For 13 crystals of space group P-6m2, the table gives the density, volume per atom and formation energy as calculated with LDA. The calculations were run in SIESTA 5.4.2.

| crystal | density (g/cm³) | volume per atom (Å³) | formation energy (eV/atom) |
|---|---|---|---|
| WMoBi2I2 | 10.8 | 24.459 | 0.383 |
| GaAuTe2 | 7.1 | 30.616 | 0.247 |
| WAsI | 10.3 | 20.709 | 0.236 |
| SiSn | 4.6 | 26.579 | 0.131 |
| InCoSn2 | 8.1 | 21.066 | 0.033 |
| LiMg7 | 1.7 | 21.093 | −0.017 |
| NbSbP2I2 | 6.3 | 23.337 | −0.052 |
| V3Pt2Re3 | 16.5 | 13.842 | −0.242 |
| TiMo3Te8 | 7.6 | 24.734 | −0.309 |
| MoSnS4 | 5.0 | 18.863 | −0.588 |
| Al2SbF | 4.3 | 18.825 | −0.684 |
| NbWMo2S8 | 5.9 | 17.109 | −1.277 |
| Ta2NbMoS8 | 6.2 | 17.911 | −1.287 |

GaAuTe2 has the largest volume per atom in the table, 30.616 Å³, and V3Pt2Re3 the smallest, 13.842 Å³. On the whole, the formation energy tends to be higher where the volume per atom is larger. TiMo3Te8 and WAsI go against this. The volume per atom of TiMo3Te8 is larger (24.734 Å³ against 20.709 Å³), but its formation energy is lower than that of WAsI (−0.309 eV/atom against 0.236 eV/atom). Although WMoBi2I2 and TiMo3Te8 are close in volume per atom (24.459 Å³ against 24.734 Å³), their formation energies are well apart, at 0.383 eV/atom and −0.309 eV/atom. Taking the 3 crystals that contain sulfur on their own, their volume per atom averages 17.961 Å³, against 22.526 Å³ for the rest.

With LDA, the volumes tend to come out a little smaller than measured ones, which makes the densities slightly too high.